Crystals that contain hafnium: mean nearest-neighbour distance and effective electron mass

The table lists mean nearest-neighbour distance and effective electron mass for 7 crystals that contain hafnium, calculated with LDA in VASP.

```
crystal            mean nearest-neighbour distance (Å)  electron mass (mₑ)
Hf3SnO8 (P-43m)                                  2.041                 0.8
SrHfAl2O6 (R32)                                  1.937                 0.7
Sr2HfTiO6 (P4/m)                                 2.088                 0.6
Ca4HfSn3O12 (P-1)                                2.100                 0.5
SrHfO3 (P4/mbm)                                  2.155                 0.5
KCaHfNbO6 (F-43m)                                2.141                 0.5
HfTiSn2O6 (Fm-3m)                                2.115                 0.2
```

The mean nearest-neighbour distance is largest for SrHfO3, at 2.155 Å, and smallest for SrHfAl2O6, at 1.937 Å. A larger effective electron mass generally goes with a smaller mean nearest-neighbour distance in this set. An exception: the effective electron mass of SrHfO3 is larger than that of HfTiSn2O6 (0.5 mₑ against 0.2 mₑ), whereas its mean nearest-neighbour distance is larger (2.155 Å against 2.115 Å).